# Worked example: transverse speed of sound, lattice parameter a and shear modulus of crystals of space group Pmmm that contain platinum

In this exercise we work with 13 crystals of space group Pmmm that contain platinum, whose transverse speed of sound, lattice parameter a and shear modulus were computed at the MACE-MPA-0 level in MACE 0.3.16.

| crystal | transverse speed of sound (km/s) | a (Å) | shear modulus (GPa) |
|---|---|---|---|
| FePdPt2 | 2.450 | 3.9092 | 92 |
| Fe3Ni5Pt3Ir | 2.680 | 3.7796 | 95 |
| MnNi2Pt | 2.621 | 2.6984 | 81 |
| TiCoPtRu | 2.956 | 3.6978 | 106 |
| MnFeCo5Pt | 2.842 | 3.6385 | 83 |
| TiNbAl2Co2Pt2 | 2.554 | 3.6294 | 67 |
| MnPdPtRu | 2.724 | 3.9173 | 96 |
| Fe3Ni5PdPt3 | 2.672 | 3.7577 | 88 |
| Fe2CoPt | 2.431 | 2.7237 | 69 |
| Fe2NiPt | 2.580 | 2.6768 | 78 |
| Fe2CoNi2Pt3 | 2.695 | 3.7885 | 100 |
| FeCo2Pt | 2.460 | 2.6491 | 74 |
| TiCoCuPt | 2.856 | 3.5770 | 93 |

Reading down the column, TiCoPtRu has the highest transverse speed of sound, 2.956 km/s, and Fe2CoPt the lowest, 2.431 km/s. If the rows are compared pairwise, the one with the higher shear modulus usually also has the higher transverse speed of sound. Compare FePdPt2 with MnNi2Pt. With 92 GPa against 81 GPa, FePdPt2 has the higher shear modulus, and still its transverse speed of sound is lower: 2.450 km/s against 2.621 km/s. Another exception appears with Fe3Ni5Pt3Ir and MnFeCo5Pt: Fe3Ni5Pt3Ir has the higher shear modulus (95 GPa against 83 GPa), yet its transverse speed of sound is lower than that of MnFeCo5Pt (2.680 km/s against 2.842 km/s).

Keep in mind that some of these crystals exist only on paper, and calculations like these do not tell us whether all of them can be made.